VASP 6.6.1 calculations at the rev-vdW-DF2 level gave the minimum direct gaps of 8 crystals that contain barium shown in the table. All structures used here had previously been relaxed with PBEsol. The column of mean atomic mass is derived from the formula of each crystal rather than calculated.

| crystal | structure | minimum direct gap (eV) | mean atomic mass (u) |
|---|---|---|---|
| BaHgF4 | R-3m | 2.416 | 68.99 |
| Ba2LaSbO6 | C2/m | 3.995 | 63.13 |
| BaSnO3 | cubic perovskite | 1.367 | 60.81 |
| BaCdF4 | R-3m | 4.299 | 54.29 |
| Ba2SrF6 | P-3m1 | 6.608 | 52.92 |
| BaZnF4 | R-3m | 4.380 | 46.45 |
| BaMgF4 | R-3m | 5.759 | 39.60 |
| Ba2CdB6O12 | R-3 | 4.870 | 30.66 |

- The minimum direct gap is largest for Ba2SrF6 (6.608 eV) and smallest for BaSnO3 (1.367 eV).
- The mean atomic mass and the minimum direct gap tend to change in opposite directions: crystals with a higher mean atomic mass mostly have a smaller minimum direct gap.
- This does not hold for Ba2SrF6 and Ba2CdB6O12: Ba2SrF6 has the higher mean atomic mass of the two, 52.92 u compared with 30.66 u, while its minimum direct gap of 6.608 eV is larger than the 4.870 eV of Ba2CdB6O12.
- In the series BaZnF4 4.380 eV, BaCdF4 4.299 eV, BaHgF4 2.416 eV, one element is replaced by the next one down its group, and the minimum direct gap decreases at every step.